Each row of the table below is one of 9 crystals of space group Cm that contain tellurium. The columns give the volume per atom, effective electron mass and band gap, which we calculated with HSE06 in VASP.

| crystal | volume per atom (Å³) | electron mass (mₑ) | band gap (eV) |
|---|---|---|---|
| Al3GaTe2S4 | 25.780 | 0.388 | 2.909 |
| Ag2HgSiTe3O | 28.802 | 0.159 | 1.066 |
| Cu2HgSiTe3S | 25.894 | 0.191 | 0.923 |
| AlCdAgTe3 | 32.350 | 0.132 | 1.280 |
| Mg2ZnCdTe4 | 32.886 | 0.159 | 2.290 |
| Ag2HgSiTe3Se | 30.280 | 0.113 | 0.871 |
| Ga4Te2Se3S | 28.714 | 0.380 | 2.623 |
| Ag2HgSiTe3S | 29.807 | 0.148 | 1.117 |
| Au2HgSiTe3S | 28.747 | 0.153 | 0.836 |

When we sorted the crystals by volume per atom, the effective electron mass mostly went the other way: where the volume per atom was larger, the effective electron mass was usually smaller. The trend did not hold for every pair. Mg2ZnCdTe4 had the larger volume per atom (32.886 Å³ against 29.807 Å³), yet its effective electron mass (0.159 mₑ) was larger than that of Ag2HgSiTe3S (0.148 mₑ).